The following table collects distance to the site's neighbours, maximum atomic spin moment and change in volume per atom for 10 germanium-doped crystals. These are calculated values, obtained with PBEsol using the unnamed plane-wave code.

```
crystal    crystal structure                      defect  mean distance to neighbours (Å)  max. spin moment of an atom (μB)  change in volume (%)
MgSe               rock salt  Ge-doped, cell of 54 atoms                             2.76                               0.7                  0.40
Mg2InPN4              Pmn2_1  Ge-doped, cell of 64 atoms                             1.90                               0.1                 −0.55
Li2PNO2               Cmc2_1  Ge-doped, cell of 36 atoms                             1.79                               0.2                  2.94
InBiO3                   R3c  Ge-doped, cell of 40 atoms                             2.24                               0.2                 −0.70
Fe2Si                 I4/mmm  Ge-doped, cell of 27 atoms                             2.39                               1.2                  0.96
In2CuO4               spinel  Ge-doped, cell of 28 atoms                             1.95                               0.5                 −1.93
TiAlCo2              Heusler  Ge-doped, cell of 32 atoms                             2.49                               0.7                  0.07
MoBi6O12                 R-3  Ge-doped, cell of 57 atoms                             2.43                               0.2                 −0.45
TaNbAl2O8                 Cm  Ge-doped, cell of 36 atoms                             1.91                               0.2                  0.67
Mn4Al11                  P-1  Ge-doped, cell of 30 atoms                             2.70                               0.9                 −0.12
```

The distance to the site's neighbours ranges from 1.79 Å for Ge-doped Li2PNO2 to 2.76 Å for Ge-doped MgSe. Crystals with a larger maximum atomic spin moment tend to have a larger distance to the site's neighbours as well.

The tendency is not without exceptions. Compare Ge-doped Fe2Si with Ge-doped MgSe: the maximum atomic spin moment of Ge-doped Fe2Si, 1.2 μB, is larger than the 0.7 μB of Ge-doped MgSe, and yet the distance to the site's neighbours of Ge-doped Fe2Si, 2.39 Å, is smaller than that of Ge-doped MgSe, 2.76 Å. Ge-doped In2CuO4 and Ge-doped MoBi6O12 also go against the tendency. Ge-doped In2CuO4 has the larger maximum atomic spin moment of the two, 0.5 μB compared with 0.2 μB, but its distance to the site's neighbours of 1.95 Å is smaller than the 2.43 Å of Ge-doped MoBi6O12.